Using SIESTA 5.4.2 with PW91, we computed the lattice parameter c and volume per atom of 8 crystals with the rutile structure. The table summarizes the results.

```
crystal  c (Å)  volume per atom (Å³)
SiO2      2.71                   8.1
NbO2      2.93                  12.0
MgF2      3.13                  11.6
SnO2      3.29                  13.0
PbO2      3.51                  15.3
TiO2      2.97                  10.6
HfO2      3.24                  12.7
MgCl2     3.78                  22.9
```

Crystals with a larger volume per atom tend to have a larger lattice parameter c as well. NbO2 runs against this trend: its volume per atom is larger than that of MgF2 (12.0 Å³ against 11.6 Å³), yet its lattice parameter c, at 2.93 Å, is smaller than the 3.13 Å of MgF2.